I ran 6 crystals that contain fluorine through VASP 6.6.1 at the PBEsol+U level. The table gives their maximum atomic spin moment, band gap and mean nearest-neighbour distance. The mean atomic mass follows from the formula alone. The calculations don't give it.

| crystal | max. spin moment of an atom (μB) | band gap (eV) | mean nearest-neighbour distance (Å) | mean atomic mass (u) |
|---|---|---|---|---|
| CdCoF4 (Cmmm) | 2.79 | 2.0 | 2.06 | 41.22 |
| CoPtF6 (R-3) | 2.79 | 2.1 | 1.96 | 46.00 |
| NiPtF6 (R-3) | 1.85 | 2.2 | 1.95 | 45.97 |
| CaCoF4 (Cmmm) | 2.79 | 3.0 | 2.06 | 29.17 |
| MgCoF4 (Cmmm) | 2.79 | 3.0 | 1.99 | 26.54 |
| ZnCoF4 (Cmmm) | 2.79 | 3.0 | 1.99 | 33.38 |

There is a rough inverse trend. A higher mean atomic mass mostly comes with a smaller band gap. It doesn't hold for every pair. CoPtF6 has a mean atomic mass of 46.00 u and CdCoF4 one of 41.22 u. Still, the band gap of CoPtF6 (2.1 eV) is larger than that of CdCoF4 (2.0 eV).